For 9 crystals of space group P-43m, the Poisson's ratio and shear modulus were calculated with LDA using CP2K. The results are given in the table below.

```
crystal,Poisson's ratio,shear modulus (GPa)
Si3Ge4Sn,0.2163,54.05
ScAl3N4,0.3058,83.63
Si7C,0.2249,77.92
Si7Ge,0.2194,64.93
Si3C5,0.1513,235.77
Sn5C3,0.2739,52.58
Hg4Te3S,0.3931,11.53
B4As3N,0.1511,158.49
SnC7,0.1769,249.51
```

Crystals with a higher Poisson's ratio generally had a lower shear modulus, although the trend was not strict. Compared with Si3Ge4Sn, ScAl3N4 had a higher Poisson's ratio (0.3058 against 0.2163) but a higher shear modulus (83.63 GPa against 54.05 GPa), contrary to the trend. Another exception concerned SnC7 and B4As3N. The Poisson's ratio of SnC7, 0.1769, was higher than the 0.1511 of B4As3N, whereas its shear modulus, 249.51 GPa, was higher than the 158.49 GPa found for B4As3N.